Let me start with what is in the table: 9 crystals of space group C2/m that contain selenium and their formation energy, volume per atom and density, each value from a Quantum ESPRESSO 7.5 calculation with PBE+D3(BJ).

```
crystal    formation energy (eV/atom)  volume per atom (Å³)  density (g/cm³)
ZnSe3N                         0.2630                19.380            5.420
GeSnSe4                       −0.2411                23.858            5.884
SnSeS                         −0.4496                24.124            5.271
GaIn2Se3                      −0.4707                24.843            5.974
InBiSe3                       −0.4428                26.600            7.001
BiSbSe3                       −0.2889                26.608            7.085
In4Se3S                       −0.5043                28.637            5.278
Bi4TeSe5                      −0.3474                28.986            7.782
BiSbTe2Se                     −0.2444                30.585            7.220
```

- If we look down the density column, Bi4TeSe5 has the highest density, 7.782 g/cm³, while SnSeS has the lowest density, 5.271 g/cm³.
- As a rough rule in this table, a higher density goes along with a larger volume per atom, with some exceptions.
- Not every pair fits. With 5.974 g/cm³, GaIn2Se3 has a higher density than In4Se3S (5.278 g/cm³), and still its volume per atom of 24.843 Å³ is smaller than that of In4Se3S, 28.637 Å³.
- A further pair goes against the trend. Comparing ZnSe3N with SnSeS, the density is 5.420 g/cm³ against 5.271 g/cm³, so ZnSe3N has the higher density, while its volume per atom comes out smaller: 19.380 Å³ against 24.124 Å³.
- Here the relation is simple. Density equals mean atomic mass over volume per atom, and with u and Å³ the factor 1.6605 converts the result to g/cm³.
- The 4 crystals that contain bismuth have a mean density of 7.272 g/cm³, and the rest a mean of 5.565 g/cm³.